The table lists the maximum lasting d-shell moment and maximum instantaneous d-shell moment of 7 crystals that contain aluminium, calculated with PBEsol+DMFT in w2dynamics 1.1.5 on the bands of Quantum ESPRESSO 7.5. Geometries were taken from a prior relaxation with r2SCAN. The DMFT results are for the paramagnetic state at 600 K. No calculation is needed for the mean atomic mass, which follows from the formula.

```
crystal            mean atomic mass (u)  max. lasting moment of a d shell (μB)  max. instantaneous moment of a d shell (μB)
AlPd4 (I4/m)                         91                                   0.01                                        0.676
Al2Ni (I4_1/amd)                     38                                   0.04                                        0.934
Al2Ni5Cu (I4/mmm)                    51                                   0.13                                        1.002
AlGaRh2 (P-3m1)                      76                                   0.05                                        1.163
Ta2Al3Co (R-3m)                      84                                   0.24                                        1.401
Ti2AlW (P4/mmm)                      77                                   0.11                                        1.613
MnAlRu2 (Heusler)                    71                                   2.79                                        3.131
```

- Where the maximum instantaneous d-shell moment is larger, the maximum lasting d-shell moment is mostly larger too.
- AlGaRh2 departs from this pattern relative to Al2Ni5Cu. Its maximum instantaneous d-shell moment is larger, 1.163 μB against 1.002 μB, while its maximum lasting d-shell moment is smaller, 0.05 μB against 0.13 μB.
- MnAlRu2 has the largest maximum lasting d-shell moment, 2.79 μB, while AlPd4 has the smallest, 0.01 μB.